Calculated with PET-OMAD-S in UPET 0.3.1, the density and volume per atom of 10 crystals of space group R-3c are summarized in the following table. The column of mean atomic masses follows from the composition alone and required no calculation.

```
crystal	density (g/cm³)	volume per atom (Å³)	mean atomic mass (u)
LiNbO3	4.639	10.6	29.6
GaCl3	3.502	20.9	44.0
Mo2O3	7.664	10.4	48.0
LaGaO3	7.133	11.9	51.3
Al5W	5.817	15.2	53.1
Zr3C2	6.561	15.1	59.5
Ba3W2O9	7.506	14.6	66.0
Zr3N	6.818	17.5	71.9
Au2Cl3	7.569	22.0	100.1
Pd2PtBi3	12.882	22.2	172.5
```

There is a clear tendency for the volume per atom to be larger in crystals whose mean atomic mass is higher. For Ba3W2O9 and GaCl3, the trend does not hold: the mean atomic mass is 66.0 u for Ba3W2O9 and 44.0 u for GaCl3, whereas the volume per atom is 14.6 Å³ and 20.9 Å³, respectively, so the volume per atom of Ba3W2O9 is smaller.